The table below gives the maximum zone-centre phonon frequency without LO shift, mean nearest-neighbour distance, density and formation energy of 10 crystals that contain mercury. All values come from PBEsol calculations carried out in VASP 6.6.1.

```
crystal       structure  max. phonon at Γ, no LO shift (cm⁻¹)  mean nearest-neighbour distance (Å)  density (g/cm³)  formation energy (eV/atom)
HgPb2TeO6         Fm-3m                                 721.6                                 2.16              9.7                       -0.91
GaHgO2         P6_3/mmc                                 571.2                                 2.09              9.6                       -1.22
HgSnS2            P-4m2                                 243.5                                 2.62              5.5                       -0.12
MgZn2Hg         Heusler                                 200.5                                 2.84              8.4                        0.02
HgO         zinc blende                                 190.6                                 2.26             10.1                       -0.23
SrHg2As2           R-3m                                 167.5                                 2.74              7.8                       -0.33
CdHg3Te3Se         Pmm2                                 167.4                                 2.74              7.4                       -0.22
HgS           rock salt                                 146.9                                 2.73              9.5                       -0.05
Hg3Sn              C2/m                                 135.8                                 3.05             12.3                        0.00
Hg3Bi             Fm-3m                                  60.3                                 3.19             13.5                        0.06
```

Among these crystals, HgPb2TeO6 has the highest maximum zone-centre phonon frequency without LO shift, 721.6 cm⁻¹, and Hg3Bi the lowest, 60.3 cm⁻¹. The table shows a general tendency for the maximum zone-centre phonon frequency without LO shift to drop as the mean nearest-neighbour distance grows. One exception concerns MgZn2Hg and HgS: MgZn2Hg has the larger mean nearest-neighbour distance, 2.84 Å compared with 2.73 Å, but its maximum zone-centre phonon frequency without LO shift, 200.5 cm⁻¹, is higher than the 146.9 cm⁻¹ of HgS. If we separate the 3 crystals that contain oxygen from the rest, their mean maximum zone-centre phonon frequency without LO shift is 494.5 cm⁻¹, against 160.3 cm⁻¹ for the remainder.